For each of 6 crystals that contain caesium, the table gives the static permittivity, refractive index, density and minimum optical phonon frequency as calculated with PBEsol in VASP.

```
crystal           static relative permittivity  long-wavelength refractive index  density (g/cm³)  min. optical phonon at Γ (cm⁻¹)
CsScSe2 (R-3m)                              16                             2.639            4.947                               62
CsYSe2 (R-3m)                               13                             2.415            5.037                               58
Cs2TiCl6 (Fm-3m)                             7                             1.824            3.317                               49
CsSbP2O8 (P-3)                               7                             1.681            3.931                               53
ThCs2F6 (P-62m)                              9                             1.601            5.980                               40
CsClO3 (Pnma)                                5                             1.522            3.256                               24
```

The static permittivities and densities broadly rise together: crystals with a higher static permittivity mostly show a higher density. One departure from the tendency involves CsScSe2 and ThCs2F6. Although CsScSe2 has the higher static permittivity of the two, at 16 against 9, its density of 4.947 g/cm³ is lower than the 5.980 g/cm³ of ThCs2F6. The highest density in the table belongs to ThCs2F6, at 5.980 g/cm³, and the lowest to CsClO3, at 3.256 g/cm³.